Crystals of space group R3m compared by band gaps

The band gaps shown here were calculated for 6 crystals of space group R3m with VASP 6.6.1 at the revTPSS level. Structure relaxation had been done beforehand with PBE. Mean atomic masses are taken from the formulas, not from the calculations.

| crystal | band gap (eV) | mean atomic mass (u) |
|---|---|---|
| Sc3InBN5 | 0.8 | 33 |
| GaBP2 | 0.4 | 36 |
| ZnBe3Se3S | 2.7 | 45 |
| GaBAs2 | 0.3 | 58 |
| GaBSb2 | 0.0 | 81 |
| InAuTeS | 0.0 | 118 |

The values GaBP2 0.4 eV, GaBAs2 0.3 eV, GaBSb2 0.0 eV show the band gap falling at each step down the group. For most crystals, the higher the mean atomic mass, the smaller the band gap. Compare ZnBe3Se3S and Sc3InBN5. With 45 u, the mean atomic mass of ZnBe3Se3S is higher than the 33 u of Sc3InBN5, yet its band gap, 2.7 eV, is larger than 0.8 eV. A mean band gap of 0.2 eV holds for the 3 crystals that contain gallium. The rest average 1.2 eV.